For 9 films with (11-20) faces, electron affinity, minimum direct gap and ionisation energy were calculated with PBE in GPAW 26.7.0, and the table gives the results.

```
crystal           crystal structure                     film  electron affinity (eV)  minimum direct gap (eV)  ionisation energy (eV)
CdS(11-20)                        –    8 Å, S at the surface                    4.28                     1.84                     6.1
ZnCd2SeS2(11-20)               P3m1                    6.2 Å                    4.08                     1.76                     5.8
CsNaCl2(11-20)                 R-3m                   11.1 Å                    1.44                     4.17                     5.6
Cs2RbTlI4(11-20)                  –  11 Å, Tl at the surface                    1.86                     3.48                     5.3
SiGe(11-20)                    R-3m          4.0 Å, H-capped                    2.97                     2.07                     5.0
MgSnAs2(11-20)                    –   9 Å, As at the surface                    4.46                     0.58                     5.0
In2BAs3(11-20)                 P3m1                    8.1 Å                    4.13                     0.84                     4.7
InCuO2(11-20)              P6_3/mmc                    5.0 Å                    4.40                     0.29                     4.7
TiSiC2(11-20)                P6_3mc                    8.1 Å                    3.61                     0.62                     4.2
```

Minimum direct gap ranges from 0.29 eV for InCuO2(11-20) to 4.17 eV for CsNaCl2(11-20). Where the minimum direct gap is larger, the electron affinity is mostly smaller. An exception is CdS(11-20). Its minimum direct gap, 1.84 eV, is larger than that of TiSiC2(11-20), 0.62 eV, but its electron affinity, 4.28 eV, is larger than the 3.61 eV of TiSiC2(11-20).